Electron affinity and band gap of films that contain nitrogen

Here I have collected electron affinity and band gap for 6 films that contain nitrogen. All values were calculated with PBE+D3(BJ), using Quantum ESPRESSO. Structural relaxation was done beforehand with PBEsol.

| crystal | crystal structure | film | electron affinity (eV) | band gap (eV) |
|---|---|---|---|---|
| GaInSbN(11-20) | P3m1 | 7.7 Å | 4.3 | 0.199 |
| InN(10-10) | wurtzite | 12.3 Å | 4.9 | 0.211 |
| GaN(110) | zinc blende | 11.1 Å | 4.1 | 1.601 |
| InAlN2(11-20) | P3m1 | 6.6 Å | 4.2 | 1.174 |
| In3As2N(100) | Imm2 | 8.0 Å | 4.3 | 0.785 |
| Si3N4(0001) | P6_3/m | 7.3 Å | 3.8 | 1.959 |

There is a tendency for the band gap to go down as the electron affinity goes up, with some exceptions. Compare InN(10-10) and GaInSbN(11-20): electron affinity 4.9 eV and 4.3 eV, band gap 0.211 eV and 0.199 eV. Here the crystal with the larger electron affinity has the larger band gap, against the trend.